This table gives calculated values of the band gap, surface energy and mean nearest-neighbour distance for 8 films with (11-20) faces. The calculations used PBEsol as implemented in VASP.

| crystal | crystal structure | film | band gap (eV) | surface energy (J/m²) | mean nearest-neighbour distance (Å) |
|---|---|---|---|---|---|
| CdSiN2(11-20) | R3m | 9.4 Å | 0.383 | 0.42 | 1.8201 |
| TiNbAlC(11-20) | P-3m1 | 6.1 Å | 0.000 | 2.75 | 2.2132 |
| Zn3Cd2Te2S3(11-20) | R3m | 6.1 Å | 1.867 | 0.27 | 2.3876 |
| Cd2HgS3(11-20) | P3m1 | 6.2 Å | 1.405 | 0.39 | 2.4771 |
| Mg3Te2S(11-20) | P-3m1 | 4.0 Å | 1.681 | 0.41 | 2.5531 |
| CdSnTeSe(11-20) | R3m | 4.3 Å | 1.413 | 0.20 | 2.6683 |
| Ti(11-20) | hcp | 7.2 Å | 0.000 | 2.07 | 2.7149 |
| CaIn2(11-20) | P6_3/mmc | 4.9 Å | 0.000 | 0.86 | 3.0179 |

On the whole, the crystals whose surface energy is higher are those whose band gap is smaller. One counterexample is Zn3Cd2Te2S3(11-20), whose surface energy of 0.27 J/m² is higher than that of CdSnTeSe(11-20) (0.20 J/m²), although its band gap, 1.867 eV, is larger than the 1.413 eV of CdSnTeSe(11-20).